### Computed transverse speed of sound and minimum optical phonon frequency of crystals of space group Amm2

Below are the transverse speed of sound and minimum optical phonon frequency of 8 crystals of space group Amm2. None of these numbers are measured. They come from PET-OMat-S calculations done in UPET.

| crystal | transverse speed of sound (km/s) | min. optical phonon at Γ (cm⁻¹) |
|---|---|---|
| Ta2V3CN4 | 4.750 | 117 |
| FeCoB2 | 4.469 | 219 |
| NbWMoC3 | 4.423 | 148 |
| TaCr2WP4 | 3.543 | 126 |
| FeCuBC | 2.940 | 172 |
| Pd5PtSi2Ge | 2.059 | 55 |
| MnCd3S4 | 1.926 | 38 |
| Cu2AgSn | 1.563 | 48 |

Looking at the minimum optical phonon frequency, the range runs from 38 cm⁻¹ for MnCd3S4 up to 219 cm⁻¹ for FeCoB2. On the whole, the minimum optical phonon frequency rises along with the transverse speed of sound: where the transverse speed of sound is higher, the minimum optical phonon frequency is usually higher too. Ta2V3CN4 goes against this. Its transverse speed of sound is higher than that of FeCuBC (4.750 km/s against 2.940 km/s), yet its minimum optical phonon frequency is lower (117 cm⁻¹ against 172 cm⁻¹).